# Computed minimum direct gaps of selected crystals that contain silicon

For 16 crystals that contain silicon, the minimum direct gaps were computed with PBE+D3, using SIESTA. The results are given in the table. We took the structures as relaxed with PBEsol and did not relax them again. Unlike the other columns, the mean atomic mass follows from the chemical formula and needs no calculation.

| crystal | minimum direct gap (eV) | mean atomic mass (u) |
|---|---|---|
| SiO2 (Cc) | 5.879 | 20.03 |
| SiO2 (P4_12_12) | 5.661 | 20.03 |
| SiO2 (P4_32_12) | 5.661 | 20.03 |
| Al2SiO5 (Pnma) | 5.247 | 20.26 |
| Si3N4 (P31c) | 4.677 | 20.04 |
| K2Si2O5 (I4_1/a) | 4.630 | 23.82 |
| Si3N4 (P6_3/m) | 4.410 | 20.04 |
| SiC (wurtzite) | 3.967 | 20.05 |
| Si5GeN8 (I-4) | 3.829 | 23.22 |
| SiC (R3m) | 3.090 | 20.05 |
| Si3GeSn2N8 (Pm) | 2.067 | 36.17 |
| SiO2 (fluorite) | 2.031 | 20.03 |
| SnSiO4 (P-42_1m) | 1.873 | 35.13 |
| Si2GeN4 (Imma) | 1.833 | 26.40 |
| ZnCdSi2O6 (Cm) | 1.415 | 33.00 |
| SiPbC2 (R3m) | 1.152 | 64.83 |

Looking at the minimum direct gap column, the largest value is 5.879 eV for SiO2 (Cc) and the smallest is 1.152 eV for SiPbC2. The mean atomic mass and the minimum direct gap tend to move in opposite directions here: a higher mean atomic mass usually comes with a smaller minimum direct gap.

The trend does not hold for Al2SiO5 and SiO2 (fluorite). The mean atomic mass is 20.26 u for Al2SiO5 and 20.03 u for SiO2 (fluorite), while the minimum direct gap is 5.247 eV and 2.031 eV respectively, so the minimum direct gap of Al2SiO5 is larger. With mean atomic masses of 20.04 u and 20.03 u, Si3N4 (P31c) and SiO2 (fluorite) are hardly different in this respect. Their minimum direct gaps, 4.677 eV and 2.031 eV, are clearly apart.